A table of ionisation energy, electron affinity and minimum direct gap for films with (11-20) faces

The ionisation energy, electron affinity and minimum direct gap in this table came from HSE03 calculations run in the unnamed code, one for each of the 6 films with (11-20) faces. The geometries came from an earlier relaxation with PBE.

```json
[
  {"crystal": "Mg3HgSeS3(11-20)", "crystal structure": "P3m1", "film": "10.3 Å", "ionisation energy (eV)": 6.4, "electron affinity (eV)": 3.8, "minimum direct gap (eV)": 2.6},
  {"crystal": "ZnAlInO4(11-20)", "crystal structure": "R3m", "film": "8.2 Å", "ionisation energy (eV)": 6.9, "electron affinity (eV)": 4.0, "minimum direct gap (eV)": 2.9},
  {"crystal": "GaInAs2(11-20)", "crystal structure": "P3m1", "film": "10.5 Å", "ionisation energy (eV)": 5.3, "electron affinity (eV)": 4.0, "minimum direct gap (eV)": 1.3},
  {"crystal": "MgZn3O4(11-20)", "crystal structure": "R-3m", "film": "6.1 Å", "ionisation energy (eV)": 5.8, "electron affinity (eV)": 4.0, "minimum direct gap (eV)": 1.7},
  {"crystal": "InBPN(11-20)", "crystal structure": "P3m1", "film": "6.8 Å", "ionisation energy (eV)": 5.1, "electron affinity (eV)": 4.1, "minimum direct gap (eV)": 1.0},
  {"crystal": "Ga5As2P3(11-20)", "crystal structure": "R3m", "film": "5.9 Å", "ionisation energy (eV)": 5.6, "electron affinity (eV)": 4.7, "minimum direct gap (eV)": 1.1}
]
```

Looking down the minimum direct gap column, ZnAlInO4(11-20) came out on top with 2.9 eV, while InBPN(11-20) was at the other end with 1.0 eV. As a tendency rather than a strict rule, the crystals with the larger minimum direct gaps also had the higher ionisation energies. An exception we marked was GaInAs2(11-20). Its minimum direct gap of 1.3 eV was larger than the 1.1 eV of Ga5As2P3(11-20), but its ionisation energy of 5.3 eV came out lower than the 5.6 eV of Ga5As2P3(11-20).